The following table gives volume per atom and minimum direct gap for 14 crystals of space group P-6m2. Each value is a calculated one. The method is r2SCAN, and the program is the unnamed code.

```
crystal     volume per atom (Å³)  minimum direct gap (eV)
ZnCdO2                    13.525                    0.512
Ca2SeS                    30.010                    3.291
KCaCO3F                   14.226                    4.977
Mg2ZnO3                   11.093                    2.989
Mg4Se3S                   23.739                    2.902
ScZn2Te3Cl                24.230                    0.867
AuBiS2                    27.890                    1.765
Ca2BrCl3                  35.099                    4.554
La2BeAs2Te                34.003                    1.865
SnSiO4                    22.212                    3.563
SiSn                      27.148                    0.387
La2BeSb2Se                36.366                    0.966
ScAlN2                    11.696                    2.310
Ca3BiP                    36.471                    0.581
```

There is no clear trend between the minimum direct gap and the volume per atom among these crystals. The mean volume per atom is 15.264 Å³ for the 4 crystals that contain oxygen. It is 28.665 Å³ for the remaining ones.